7 crystals that contain scandium, formation energy, band gap and mean nearest-neighbour distance. All values calculated with r2SCAN in VASP.

| crystal | formation energy (eV/atom) | band gap (eV) | mean nearest-neighbour distance (Å) |
|---|---|---|---|
| Sc3Ga2InN6 (C2/c) | -1.11 | 2.01 | 2.1782 |
| ScAsO4 (Cmmm) | -2.36 | 1.44 | 1.8687 |
| Y3Sc4N7 (Cm) | -2.08 | 0.47 | 2.2780 |
| ScGeBiTe4 (Cccm) | -0.49 | 0.00 | 2.9588 |
| ScP2 (P6/mmm) | -0.52 | 0.00 | 2.5341 |
| MgSc2 (P6_3/mmc) | 0.02 | 0.00 | 3.0370 |
| ScTe (rock salt) | -1.27 | 0.00 | 2.9466 |

In most cases, the larger the mean nearest-neighbour distance, the higher the formation energy. Y3Sc4N7 and Sc3Ga2InN6 depart from this. The mean nearest-neighbour distance of Y3Sc4N7 is larger (2.2780 Å against 2.1782 Å), but its formation energy is lower (-2.08 eV/atom against -1.11 eV/atom). Formation energy ranges from -2.36 eV/atom for ScAsO4 to 0.02 eV/atom for MgSc2.